# Computed mean nearest-neighbour distance, maximum atomic spin moment and density of crystals of space group P4/mmm

We consider 15 crystals of space group P4/mmm. Their mean nearest-neighbour distance, maximum atomic spin moment and density were computed in VASP 6.6.1 at the PBEsol level and are listed below. The mean atomic mass depends only on the formula. It is therefore not an outcome of the calculations.

| crystal | mean nearest-neighbour distance (Å) | max. spin moment of an atom (μB) | mean atomic mass (u) | density (g/cm³) |
|---|---|---|---|---|
| Fe2CoPt5 | 2.6669 | 3.1 | 143.25 | 17.2 |
| NbCo2Ni | 2.5284 | 0.4 | 67.37 | 9.6 |
| MnNi9Pt2 | 2.5031 | 3.2 | 81.11 | 11.8 |
| Mn2Ni5Pt | 2.4919 | 3.2 | 74.80 | 10.8 |
| Al4CoNi2Rh | 2.4756 | 0.4 | 48.39 | 6.7 |
| Mn6AlGa | 2.4457 | 1.0 | 53.29 | 7.9 |
| MnAlCo2 | 2.4215 | 2.8 | 49.95 | 7.4 |
| MnFe6Co | 2.4118 | 2.3 | 56.12 | 8.6 |
| ZrRuPb2O6 | 2.1580 | 0.9 | 70.27 | 8.9 |
| Al2Fe6C | 2.1519 | 2.2 | 44.56 | 6.9 |
| Ca2ZrRuO6 | 2.1282 | 1.2 | 36.84 | 4.8 |
| Ba2TiMnO6 | 2.1125 | 2.6 | 47.35 | 6.4 |
| SrTi3O6 | 2.0630 | 1.4 | 32.72 | 4.8 |
| Nd2CrFeO6 | 2.0402 | 3.0 | 49.23 | 7.6 |
| KLaCo2O6 | 2.0335 | 1.7 | 39.19 | 6.0 |

A trend is visible. Crystals with a larger mean nearest-neighbour distance mostly show a higher mean atomic mass. Compare Al4CoNi2Rh and ZrRuPb2O6. The mean nearest-neighbour distance of Al4CoNi2Rh is larger, at 2.4756 Å against 2.1580 Å. Yet its mean atomic mass is lower: 48.39 u against 70.27 u. Al2Fe6C is a further exception. Its mean nearest-neighbour distance is larger than that of Nd2CrFeO6, 2.1519 Å against 2.0402 Å. Yet its mean atomic mass is lower, 44.56 u against 49.23 u. These calculations cannot tell us whether every crystal listed can be made. Some are known only on paper.